For 6 films that contain mercury, the table gives work function and density of states near the Fermi level as calculated with PBEsol in VASP. All structures come from an earlier relaxation with PBE, a different method.

| crystal | crystal structure | film | work function (eV) | DOS within 0.2 eV of the Fermi level (states/eV per atom) |
|---|---|---|---|---|
| Ti2AlHg(110) | – | 8 Å, Hg at the surface | 4.3 | 1.19 |
| Mn2GaHg(101) | – | 9 Å, Hg at the surface | 4.7 | 0.78 |
| ScAgHg(100) | – | 7 Å, Hg at the surface | 4.0 | 0.77 |
| LiMgHgPd(110) | F-43m | 6.9 Å | 4.0 | 0.50 |
| NaHg2(10-11) | P6/mmm | 10.7 Å | 3.4 | 0.38 |
| MgHgS2(110) | P4/mmm | 13.6 Å | 4.9 | 0.22 |

Looking at the density of states near the Fermi level alone, the range runs from 0.22 states/eV per atom for MgHgS2(110) to 1.19 states/eV per atom for Ti2AlHg(110). The density of states near the Fermi level does not follow the work function in any clear way across these crystals.